The table covers 7 films that contain iron. Their density of states near the Fermi level and net spin moment per atom were not measured but calculated, using PBEsol as implemented in FLEUR.

```
crystal	crystal structure	film	DOS within 0.2 eV of the Fermi level (states/eV per atom)	net moment per atom (μB)
Fe3Ge(111)	Cu3Au type	8.3 Å	0.668	1.7
FeNi(110)	P4/mmm	8.7 Å	0.865	1.7
Fe2Co(010)	–	8 Å, Fe at the surface	0.926	2.3
Nb5Mn3Fe2(010)	–	11 Å, Fe at the surface	1.022	0.4
Fe6PdPt(111)	–	8 Å, Pd at the surface	1.174	2.1
Fe3Pt(111)	–	8 Å, Pt at the surface	1.219	2.1
Fe2Co3Pt15(111)	–	11 Å, Fe at the surface	1.383	0.8
```

The table showed no evident trend linking the density of states near the Fermi level to the net spin moment per atom. The net spin moment per atom was largest for Fe2Co(010) and smallest for Nb5Mn3Fe2(010), with values of 2.3 μB and 0.4 μB.